# The ionisation energy, electron affinity and band gap of films with (11-20) faces that contain phosphorus

Using GPAW 26.7.0 with HSE06@PBE, the ionisation energy, electron affinity and band gap were calculated for 11 films with (11-20) faces that contain phosphorus, and the results are gathered in the table. The crystal structures had been relaxed beforehand with PBE.

```
crystal           crystal structure    film  ionisation energy (eV)  electron affinity (eV)  band gap (eV)
Al2GaP3(11-20)                 P3m1   3.9 Å                    6.38                    3.45          2.934
BP(11-20)                  wurtzite   4.8 Å                    6.19                    5.21          0.975
GaP(11-20)                 wurtzite   5.8 Å                    6.11                    4.29          1.818
AlGa2P3(11-20)                 P3m1   5.8 Å                    6.00                    4.78          1.211
AlInP2(11-20)                   R3m  10.1 Å                    5.86                    4.08          1.779
GaBP2(11-20)                   P3m1   5.3 Å                    5.74                    4.99          0.752
AlIn2AsP2(11-20)               P3m1  10.4 Å                    5.68                    3.96          1.721
AlBPN(11-20)                   P3m1   9.5 Å                    5.48                    3.12          2.363
AlGaSbP(11-20)                  R3m   8.3 Å                    5.29                    3.79          1.504
InBSbP(11-20)                  P3m1   5.9 Å                    5.17                    4.41          0.764
Li3P(11-20)                P6_3/mmc   4.2 Å                    3.55                    2.13          1.428
```

Broadly, crystals with a larger electron affinity tend to have a smaller band gap. Still, there are departures from the trend, such as GaP(11-20) and Li3P(11-20). Here GaP(11-20) has the larger electron affinity, at 4.29 eV against 2.13 eV, while its band gap is larger, at 1.818 eV against 1.428 eV. A similar case is AlInP2(11-20) compared with AlGaSbP(11-20). Although the electron affinity of AlInP2(11-20) is larger (4.08 eV versus 3.79 eV), its band gap is larger, at 1.779 eV compared with 1.504 eV.